The table below lists the minimum direct gap, lattice parameter a and maximum zone-centre phonon frequency without LO shift of 7 crystals with the zinc-blende structure, all calculated with PBE+D3(BJ) in Quantum ESPRESSO.

```
crystal  minimum direct gap (eV)  a (Å)  max. phonon at Γ, no LO shift (cm⁻¹)
AlN                          4.1   4.38                                655.47
AlAs                         2.0   5.67                                359.78
CdS                          1.1   5.86                                233.92
AlSb                         1.5   6.15                                316.08
AlP                          3.3   5.45                                442.61
ZnS                          2.2   5.37                                278.78
ZnSe                         1.3   5.66                                210.57
```

The largest lattice parameter a belongs to AlSb (6.15 Å). The smallest lattice parameter a belongs to AlN (4.38 Å). Crystals with a larger minimum direct gap mostly have a smaller lattice parameter a. The tendency does not hold everywhere. Compare AlAs and ZnSe: the minimum direct gap is 2.0 eV for AlAs and 1.3 eV for ZnSe, while the lattice parameter a is 5.67 Å for AlAs and 5.66 Å for ZnSe, so the lattice parameter a of AlAs is larger. Replacing one element by heavier members of its group, AlN 4.38 Å, AlP 5.45 Å, AlAs 5.67 Å, AlSb 6.15 Å, raises the lattice parameter a each time.